The following table gives calculated values for 20 crystals that contain tin: the volume per atom and formation energy, obtained with LDA in the unnamed code. Of the listed quantities, the mean atomic mass is the one that does not depend on the calculations, since the formula determines it.

| crystal | mean atomic mass (u) | volume per atom (Å³) | formation energy (eV/atom) |
|---|---|---|---|
| Ca2HfSnO6 (C2/m) | 47.34 | 12.252 | -3.1437 |
| Sr2TiSnO6 (P4mm) | 43.78 | 12.271 | -3.0394 |
| Cu5Sn (R32) | 72.74 | 12.488 | 0.0249 |
| Cu4AuSn (C2) | 94.98 | 13.511 | -0.0073 |
| Cu3Au2Sn (C2) | 117.21 | 14.557 | -0.0167 |
| Cu3Au3Sn2 (Amm2) | 127.37 | 16.107 | -0.0086 |
| Si12SnC3 (I-4m2) | 30.74 | 16.285 | 0.3376 |
| MgSnO2 (P4mm) | 43.75 | 16.824 | -1.9931 |
| CaSnF6 (Fm-3m) | 34.10 | 17.887 | -3.2506 |
| Cu3AuSn4 (C2) | 107.81 | 18.780 | -0.1018 |
| Si11Sn (R3) | 35.64 | 20.617 | 0.0493 |
| SnSiO4 (P-6m2) | 35.13 | 21.895 | -2.2195 |
| Cd8SiGe2Sn (I4/mmm) | 99.28 | 22.307 | 0.1352 |
| Si2Ge9Sn (Cm) | 69.05 | 22.529 | 0.0196 |
| CuAuSn8 (C222) | 121.02 | 23.439 | -0.0615 |
| Sr5CaGeSnO2 (Amm2) | 70.15 | 23.973 | -1.6837 |
| ZnSn5Se6 (Cmm2) | 94.40 | 24.935 | -0.3038 |
| SnSe (rock salt) | 98.84 | 25.628 | -0.4408 |
| MgZn3Sn2Se6 (P31m) | 77.64 | 25.913 | -0.5073 |
| Si2Ge2Sn3Pb (Fmm2) | 95.59 | 27.494 | 0.1721 |

No clear connection between the volume per atom and the mean atomic mass can be read from this table. SnSiO4 and Cd8SiGe2Sn almost share a volume per atom (21.895 Å³, 22.307 Å³), while their mean atomic mass values, 35.13 u and 99.28 u, lie clearly apart. The volume per atom ranges from 12.252 Å³ for Ca2HfSnO6 to 27.494 Å³ for Si2Ge2Sn3Pb. A mean volume per atom of 25.492 Å³ is found for the 3 crystals that contain selenium, against 18.424 Å³ for the remaining ones.